### The volume per atom, formation energy and band gap of crystals of four elements from calculation

For 14 crystals of four elements, the volume per atom, formation energy and band gap were computed at the SOGGA11 level with VASP 6.6.1. The values are given in the table.

```
crystal     structure  volume per atom (Å³)  formation energy (eV/atom)  band gap (eV)
BaAlGaO4         P6_3                16.411                     −2.2935            4.5
Mg2GeSnP4         I-4                23.523                     −0.3516            1.0
Cd2SiSnP4         I-4                23.469                     −0.1519            1.2
CaAlSbO        P6_3mc                22.745                     −1.5180            1.3
CaAlBiO        P6_3mc                23.654                     −1.4081            1.0
ZrWSiC            R3m                14.857                     −0.4825            0.0
Ba2Al3GaO8         P3                16.043                     −2.5173            4.7
TiWSiC            R3m                13.574                     −0.4565            0.0
CaAlAsO        P6_3mc                19.353                     −1.7732            2.0
CuAuPd4Sn2       Pmmm                16.712                     −0.4035            0.0
Be2GeSnP4         I-4                18.521                     −0.3437            0.7
CaAlPO         P6_3mc                18.201                     −1.8355            2.3
Zn2GeSnAs4        I-4                24.055                     −0.0987            0.3
Cu2GeSnP4         I-4                20.106                     −0.0397            0.0
```

- Across the table, the formation energy mostly decreased where the band gap increased.
- The tendency did not hold for Cd2SiSnP4 compared with ZrWSiC: with a larger band gap (1.2 eV against 0.0 eV), Cd2SiSnP4 had a higher formation energy, −0.1519 eV/atom against −0.4825 eV/atom.
- A further exception was found for Be2GeSnP4 and TiWSiC: Be2GeSnP4 had the larger band gap (0.7 eV against 0.0 eV), yet its formation energy of −0.3437 eV/atom was higher than the −0.4565 eV/atom of TiWSiC.
- Grouping the crystals showed a mean formation energy of −1.8909 eV/atom for the 6 that contain aluminium, against −0.2910 eV/atom for all others.
- Replacing one element by the next heavier member of its group increased the formation energy at each step: CaAlPO −1.8355 eV/atom, CaAlAsO −1.7732 eV/atom, CaAlSbO −1.5180 eV/atom, CaAlBiO −1.4081 eV/atom.
- The formation energy ranged from −2.5173 eV/atom for Ba2Al3GaO8 to −0.0397 eV/atom for Cu2GeSnP4.

The calculations did not show that all of the crystals can be prepared. Some of them exist only on paper.